I calculated the maximum zone-centre phonon frequency without LO shift, volume per atom and shear modulus of 12 crystals that contain nitrogen with PBE, using VASP 6.6.1, and the values are collected below.

| crystal | structure | max. phonon at Γ, no LO shift (cm⁻¹) | volume per atom (Å³) | shear modulus (GPa) |
|---|---|---|---|---|
| ZrSi5N8 | R-3m | 911.5 | 9.42 | 175.05 |
| B2PN | P-4m2 | 895.9 | 8.77 | 210.59 |
| B4P3N | P-43m | 861.6 | 10.21 | 182.25 |
| Li7Cu2N3 | R-3m | 790.9 | 10.93 | 41.08 |
| Al2Ga2PN3 | P3m1 | 690.2 | 13.17 | 78.69 |
| AlCuNCl | P3m1 | 679.2 | 14.22 | 39.75 |
| Sc2AlN3 | C2/m | 651.8 | 10.60 | 146.25 |
| MgSnN2 | P3m1 | 639.0 | 14.44 | 56.98 |
| ScAlIn2N4 | P-42m | 630.7 | 14.18 | 58.15 |
| YAlN2 | R-3m | 609.2 | 11.57 | 87.39 |
| InAlN2 | R-3m | 589.6 | 10.72 | 122.83 |
| YInN2 | P-4m2 | 542.9 | 17.22 | 34.48 |

At the top of the range in shear modulus is B2PN with 210.59 GPa, at the bottom YInN2 with 34.48 GPa. In general, where the shear modulus is higher, the volume per atom tends to be smaller. Al2Ga2PN3 and Li7Cu2N3 go against this. Al2Ga2PN3 has the higher shear modulus of the two (78.69 GPa against 41.08 GPa), but its volume per atom of 13.17 Å³ is larger than the 10.93 Å³ of Li7Cu2N3. The 3 crystals that contain phosphorus have a mean shear modulus of 157.18 GPa, the others one of 84.66 GPa.